### Calculated mean nearest-neighbour distance and density of states near the Fermi level of crystals of four elements

This page gives calculated mean nearest-neighbour distance and density of states near the Fermi level for 14 crystals of four elements. The calculations were done in VASP at the PBEsol level.

| crystal | structure | mean nearest-neighbour distance (Å) | DOS within 0.2 eV of the Fermi level (states/eV per atom) |
|---|---|---|---|
| NaLaSn2S6 | P4/mmm | 2.682 | 0.18 |
| Ti2TaCoSi4 | Pmmm | 2.488 | 0.82 |
| Zr2HfTi2N5 | R-3m | 2.188 | 0.37 |
| InSbTe2Se | C2 | 2.752 | 0.18 |
| CdHg3TeS3 | Pmm2 | 2.717 | 0.40 |
| Zr2Ta3Si2C3 | R3m | 2.310 | 0.51 |
| Si3Ge3SnC | P3m1 | 2.240 | 0.06 |
| GaBSbN | P3m1 | 1.856 | 0.14 |
| HfCoNiRu | F-43m | 2.608 | 0.79 |
| La2Al2GaAs | Imm2 | 2.722 | 0.23 |
| Ga4SbAsP4 | R3m | 2.394 | 0.30 |
| Ni2Cu3AgSn2 | Pm | 2.583 | 0.43 |
| RbCeSeO | Pmm2 | 2.545 | 1.48 |
| CoNiPbS4 | Cm | 2.239 | 0.56 |

Of all crystals in the table, RbCeSeO has the highest density of states near the Fermi level (1.48 states/eV per atom) and Si3Ge3SnC the lowest density of states near the Fermi level (0.06 states/eV per atom). For these crystals, knowing the density of states near the Fermi level tells you little about the mean nearest-neighbour distance. Averaged over the 3 crystals that contain cobalt, the density of states near the Fermi level is 0.72 states/eV per atom. For the rest it is 0.39 states/eV per atom.